The table below collects the outward shift of the neighbours, maximum shift of a host atom and maximum gap near the Fermi level of 7 point defects in crystals that contain fluorine, all of them calculated with r2SCAN+rVV10 in the unnamed plane-wave code.

```
crystal  crystal structure                               defect  mean outward shift of neighbours (Å)  max. shift of a host atom (Å)  max. gap near the Fermi level (eV)
Tl2SiF6              Fm-3m          F vacancy, cell of 35 atoms                                 0.091                            0.1                                 3.5
LaOF                  R-3m          F vacancy, cell of 23 atoms                                −0.008                            0.0                                 3.0
KMgF3     cubic perovskite          K vacancy, cell of 39 atoms                                 0.071                            0.1                                 8.3
KNiF3     cubic perovskite          K vacancy, cell of 39 atoms                                 0.067                            0.1                                 3.0
MnF2              P4_2/mnm          F vacancy, cell of 23 atoms                                −0.121                            0.2                                 0.9
RbMgF3    cubic perovskite         Mg vacancy, cell of 39 atoms                                 0.118                            0.1                                 8.4
CdPbPF              P4/nmm  Cd-on-Pb antisite, cell of 32 atoms                                −0.100                            0.1                                 0.7
```

The maximum gap near the Fermi level and the outward shift of the neighbours tend to go together: where the maximum gap near the Fermi level is larger, the outward shift of the neighbours is mostly larger as well. Compare the K vacancy in KMgF3 and the F vacancy in Tl2SiF6. Although the maximum gap near the Fermi level of the K vacancy in KMgF3 is larger (8.3 eV against 3.5 eV), its outward shift of the neighbours (0.071 Å) is smaller than the 0.091 Å of the F vacancy in Tl2SiF6.